## Calculated outward shift of the neighbours, maximum shift of a host atom, defect formation energy and density of states near the Fermi level for point defects in crystals that contain titanium

The table lists the outward shift of the neighbours, maximum shift of a host atom, defect formation energy and density of states near the Fermi level of 8 point defects in crystals that contain titanium, all calculated with PBEsol in the unnamed plane-wave code.

```json
[
  {"crystal": "TiTaNbO6", "crystal structure": "C2/m", "defect": "Ta-on-Ti antisite, cell of 36 atoms", "mean outward shift of neighbours (Å)": 0.001, "max. shift of a host atom (Å)": 0.24, "defect formation energy (eV)": 1.18, "DOS within 0.4 eV of the Fermi level (states/eV per atom)": 0.270},
  {"crystal": "ZrTiSi4", "crystal structure": "Amm2", "defect": "Si vacancy (site 1 of 4), cell of 29 atoms", "mean outward shift of neighbours (Å)": -0.059, "max. shift of a host atom (Å)": 0.29, "defect formation energy (eV)": 1.46, "DOS within 0.4 eV of the Fermi level (states/eV per atom)": 0.303},
  {"crystal": "Zr2Ti3N5", "crystal structure": "R-3m", "defect": "Zr vacancy, cell of 39 atoms", "mean outward shift of neighbours (Å)": 0.051, "max. shift of a host atom (Å)": 0.08, "defect formation energy (eV)": 3.26, "DOS within 0.4 eV of the Fermi level (states/eV per atom)": 0.349},
  {"crystal": "TiTaSi4", "crystal structure": "Amm2", "defect": "Si-on-Ti antisite, cell of 30 atoms", "mean outward shift of neighbours (Å)": -0.029, "max. shift of a host atom (Å)": 0.14, "defect formation energy (eV)": 3.75, "DOS within 0.4 eV of the Fermi level (states/eV per atom)": 0.361},
  {"crystal": "TiPd5Si", "crystal structure": "P4/mmm", "defect": "Ti-on-Si antisite, cell of 28 atoms", "mean outward shift of neighbours (Å)": 0.049, "max. shift of a host atom (Å)": 0.05, "defect formation energy (eV)": 1.72, "DOS within 0.4 eV of the Fermi level (states/eV per atom)": 0.371},
  {"crystal": "Zr3HfTi2N6", "crystal structure": "Cm", "defect": "N vacancy (next to 2 Hf, 2 Ti and 2 Zr), cell of 35 atoms", "mean outward shift of neighbours (Å)": 0.067, "max. shift of a host atom (Å)": 0.12, "defect formation energy (eV)": 3.14, "DOS within 0.4 eV of the Fermi level (states/eV per atom)": 0.390},
  {"crystal": "Hf2Ti5N7", "crystal structure": "C2/m", "defect": "N vacancy (site 4 of 4), cell of 27 atoms", "mean outward shift of neighbours (Å)": 0.079, "max. shift of a host atom (Å)": 0.10, "defect formation energy (eV)": 3.07, "DOS within 0.4 eV of the Fermi level (states/eV per atom)": 0.408},
  {"crystal": "Ti3Pd3Pt2Si8", "crystal structure": "Pm", "defect": "Si vacancy (next to 3 Pd, 2 Pt, 5 Si and 3 Ti), cell of 31 atoms", "mean outward shift of neighbours (Å)": -0.049, "max. shift of a host atom (Å)": 0.32, "defect formation energy (eV)": 0.95, "DOS within 0.4 eV of the Fermi level (states/eV per atom)": 0.504}
]
```

The maximum shift of a host atom spans from the Ti-on-Si antisite in TiPd5Si, at 0.05 Å, to the Si vacancy in Ti3Pd3Pt2Si8, at 0.32 Å. Outward shift of the neighbours and maximum shift of a host atom roughly move against each other: where the outward shift of the neighbours is larger, the maximum shift of a host atom is mostly smaller. The trend fails for the N vacancy in Zr3HfTi2N6 and the Ti-on-Si antisite in TiPd5Si. The N vacancy in Zr3HfTi2N6 leads in outward shift of the neighbours, 0.067 Å to 0.049 Å, and yet its maximum shift of a host atom of 0.12 Å is larger than the 0.05 Å of the Ti-on-Si antisite in TiPd5Si. Each defect is neutral, and the energies count atoms as exchanged with the pure elements.